Collected here are the mean nearest-neighbour distance, effective hole mass and effective electron mass of 8 sheets that contain tin. None of the values is taken from experiment, since each was obtained in a PBE calculation with the unnamed plane-wave code.

```
crystal     mean nearest-neighbour distance (Å)  hole mass (mₑ)  electron mass (mₑ)
SnPb5O6                                  2.2921             6.6               0.492
ZnSn2O3                                  2.1359             4.9               0.529
Cd5SnO6                                  2.1988             3.7               0.654
Sr5SnO6                                  2.3190             2.5               1.410
Ge5SnO6                                  2.0100             1.9               0.893
SiSn3Se4S4                               2.5150             0.5               0.341
SnSeS                                    2.6504             0.4               0.352
Sn2SeS                                   2.6589             0.3               0.188
```

The mean nearest-neighbour distance and the effective electron mass broadly move in opposite directions, so that crystals whose mean nearest-neighbour distance is larger usually have a smaller effective electron mass. Not all crystals follow the trend, as Sr5SnO6 and ZnSn2O3 show. The mean nearest-neighbour distance is larger for Sr5SnO6 (2.3190 Å versus 2.1359 Å), but the effective electron mass of Sr5SnO6, 1.410 mₑ, is larger than that of ZnSn2O3, 0.529 mₑ. The calculated mean nearest-neighbour distance reaches its largest value for Sn2SeS, namely 2.6589 Å, and its smallest for Ge5SnO6, namely 2.0100 Å.